## Calculated transverse speed of sound and formation energy of crystals of space group P2/m

The table below lists the transverse speed of sound and formation energy of 8 crystals of space group P2/m, which we calculate with PET-OMAD-S in UPET 0.3.1.

| crystal | transverse speed of sound (km/s) | formation energy (eV/atom) |
|---|---|---|
| YSc2N3 | 5.4 | -1.96 |
| YSc2AlN4 | 5.2 | -1.69 |
| Y6ScAlN8 | 4.4 | -1.74 |
| VW3Si8 | 4.3 | -0.47 |
| Y6ScGaN8 | 4.1 | -1.63 |
| HfTaNb2N4 | 3.7 | -1.36 |
| Al6Cu2Rh | 3.4 | -0.27 |
| Al6Cu2Ir | 3.1 | -0.25 |

The table shows a tendency for formation energy to fall where transverse speed of sound rises. Compare YSc2AlN4 with Y6ScAlN8: YSc2AlN4 has the higher transverse speed of sound, 5.2 km/s against 4.4 km/s, while its formation energy of -1.69 eV/atom is higher than the -1.74 eV/atom of Y6ScAlN8. The calculations do not establish that each crystal can be made, and a few of them exist only on paper.